# Calculated ionisation energy and minimum direct gap for sheets that contain sulfur

We use VASP to calculate, with r2SCAN, the ionisation energy and minimum direct gap of 10 sheets that contain sulfur. The table collects the results. The calculations start from crystal structures that PBEsol has already relaxed.

| crystal | ionisation energy (eV) | minimum direct gap (eV) |
|---|---|---|
| SnSO4 | 8.3 | 4.840 |
| Al2SeS | 6.3 | 3.081 |
| GeS | 4.7 | 1.751 |
| Sn3Se4S2 | 6.5 | 1.637 |
| ZrS3 | 6.2 | 1.540 |
| HfS3 | 6.2 | 1.505 |
| Bi4Te3S3 | 5.7 | 1.018 |
| ZrHfSn2S8 | 6.8 | 0.611 |
| Zr3SnS8 | 6.8 | 0.397 |
| Ge3Se2S4 | 5.9 | 0.281 |

SnSO4 has the highest ionisation energy in the table, 8.3 eV, and GeS has the lowest ionisation energy, 4.7 eV. Knowing the ionisation energy of a crystal in this table tells us little about its minimum direct gap.